For 8 single layers, electron affinity and band gap were calculated with rev-vdW-DF2, using CP2K. The results are collected below.

| crystal | electron affinity (eV) | band gap (eV) |
|---|---|---|
| SnSe2 | 5.5 | 0.7 |
| BiSbS3 | 5.4 | 0.8 |
| InBrO | 5.1 | 2.2 |
| YGeSbSe4 | 4.8 | 1.3 |
| CdPSe3 | 4.6 | 1.3 |
| BP | 4.3 | 1.0 |
| ZnCdCl4 | 4.1 | 4.0 |
| MgCl2 | 3.0 | 5.9 |

No crystal in the table exceeds the band gap of MgCl2, 5.9 eV, and none falls below that of SnSe2, 0.7 eV. Most crystals with a larger band gap have a smaller electron affinity, with some exceptions. Compare InBrO and BP. With 2.2 eV, the band gap of InBrO is larger than the 1.0 eV of BP, yet its electron affinity, 5.1 eV, is larger than 4.3 eV. Crystals that contain selenium, 3 in number, average 1.1 eV in band gap, compared with 2.8 eV for the rest.